For 11 crystals of four elements, the density of states near the Fermi level, mean nearest-neighbour distance and formation energy were calculated with PBEsol. The calculations were run in VASP, and the results are collected in the table below.

```
crystal      structure  DOS within 0.2 eV of the Fermi level (states/eV per atom)  mean nearest-neighbour distance (Å)  formation energy (eV/atom)
BaIn2AgPd         I4mm                                                       0.59                                 2.88                     -0.4246
Mg2ZnNiSn2         R3m                                                       0.38                                 2.61                     -0.2356
Ni4AgPdSn2         R3m                                                       0.62                                 2.61                     -0.0861
Hf2TiVSi4         Pmmm                                                       0.57                                 2.57                     -0.4713
Fe2CoNi2Pd3       Amm2                                                       0.69                                 2.55                     -0.0225
ZrVMoSi6            P2                                                       0.37                                 2.52                     -0.5617
YTaCu2Si4         P4mm                                                       0.28                                 2.51                     -0.4402
AlGa2BSb4          R3m                                                       0.04                                 2.51                      0.1292
CdGeAs4N2        P-6m2                                                       0.44                                 2.46                      0.5013
AlGa3Sb3N         Pmm2                                                       0.15                                 2.40                     -0.0133
Sc2AgSnN4        P-6m2                                                       0.28                                 2.13                     -0.6256
```

The density of states near the Fermi level ranges from 0.04 states/eV per atom for AlGa2BSb4 to 0.69 states/eV per atom for Fe2CoNi2Pd3. The table shows a tendency for the mean nearest-neighbour distance to grow as the density of states near the Fermi level grows. Fe2CoNi2Pd3 and Mg2ZnNiSn2 run against this tendency. Fe2CoNi2Pd3 has the higher density of states near the Fermi level (0.69 states/eV per atom against 0.38 states/eV per atom), yet its mean nearest-neighbour distance is smaller (2.55 Å against 2.61 Å). Sc2AgSnN4 and AlGa2BSb4 likewise do not follow the tendency. With 0.28 states/eV per atom, Sc2AgSnN4 has a higher density of states near the Fermi level than AlGa2BSb4, which reaches 0.04 states/eV per atom. The mean nearest-neighbour distance of Sc2AgSnN4 is nonetheless smaller, at 2.13 Å against 2.51 Å. Averaged over the 3 crystals that contain palladium, the density of states near the Fermi level is 0.63 states/eV per atom. The remaining crystals average 0.31 states/eV per atom.